Listed below are 10 strontium-doped crystals with their maximum gap near the Fermi level, change in volume per atom and distance to the site's neighbours, all calculated with PBEsol in VASP 6.6.1.

| crystal | crystal structure | defect | max. gap near the Fermi level (eV) | change in volume (%) | mean distance to neighbours (Å) |
|---|---|---|---|---|---|
| MgO | rock salt | Sr-doped, cell of 54 atoms | 4.4 | 3.415 | 2.30 |
| CsCaF3 | cubic perovskite | Sr-doped, cell of 35 atoms | 6.9 | 2.284 | 2.36 |
| Mg2OsH6 | Fm-3m | Sr-doped, cell of 36 atoms | 3.0 | 6.155 | 2.50 |
| KClO3 | R3m | Sr-doped, cell of 35 atoms | 4.6 | -3.269 | 2.70 |
| KNiF3 | cubic perovskite | Sr-doped, cell of 30 atoms | 1.2 | 1.904 | 2.73 |
| NaLuS2 | R-3m | Sr-doped, cell of 28 atoms | 2.3 | 2.341 | 2.87 |
| NaBiSeS | R3m | Sr-doped, cell of 28 atoms | 1.2 | 2.405 | 3.00 |
| K2PdCl4 | P4/mmm | Sr-doped, +0.75% biaxial strain in the (001) plane, cell of 28 atoms | 1.8 | -1.683 | 3.03 |
| NaI | I4/mmm | Sr-doped, −1.2% biaxial strain in the (001) plane, cell of 32 atoms | 3.6 | 2.427 | 3.22 |
| KSb | P2_1/c | Sr-doped, cell of 32 atoms | 0.6 | -1.044 | 3.66 |

Crystals with a larger maximum gap near the Fermi level mostly have a smaller distance to the site's neighbours, though there are exceptions. Consider Sr-doped NaI and Sr-doped KNiF3. Although the maximum gap near the Fermi level of Sr-doped NaI is larger (3.6 eV against 1.2 eV), its distance to the site's neighbours is larger: 3.22 Å against 2.73 Å. At 3.66 Å, the distance to the site's neighbours of Sr-doped KSb is the largest listed. Sr-doped MgO sits at the other end with 2.30 Å.